This table contains the defect formation energy and gap between filled and empty levels of 10 point defects in crystals that contain nitrogen. All values were obtained from calculations with PBE in GPAW 26.7.0.

```
crystal     crystal structure                                             defect  defect formation energy (eV)  gap between filled and empty levels (eV)
InAlN2                  I-42d                       Al vacancy, cell of 31 atoms                         9.065                                     0.182
Sc2AlInN4                Pmmm                In-on-Sc antisite, cell of 32 atoms                         4.588                                     1.226
Si5GeN8                   I-4  Ge-on-Si antisite (site 1 of 2), cell of 28 atoms                         2.222                                     3.400
B2PN                       Cm          B vacancy (site 6 of 6), cell of 23 atoms                         2.002                                     0.000
ScAl2In3N6               P3m1  Al-on-In antisite (site 3 of 3), cell of 36 atoms                        -3.017                                     0.904
Al2PN                    P3m1   P-on-Al antisite (3-fold site), cell of 36 atoms                         3.168                                     0.000
Si3Ge3N8                 R-3m                Ge-on-Si antisite, cell of 28 atoms                         2.583                                     2.531
InN                  wurtzite                   H interstitial, cell of 37 atoms                         0.605                                     0.000
Mg2SiGeN4                  Pc   Ge-on-N antisite (site 2 of 4), cell of 32 atoms                         5.753                                     0.495
ZnGeAsN                  P3m1                As-on-Ge antisite, cell of 36 atoms                         1.290                                     0.000
```

Within this table, the defect formation energy and the gap between filled and empty levels show no clear relation to each other. The defect formation energy ranges from -3.017 eV for the Al-on-In antisite in ScAl2In3N6 to 9.065 eV for the Al vacancy in InAlN2.

Only neutral defects are treated, with energies defined relative to the pure elements as the source and sink of atoms.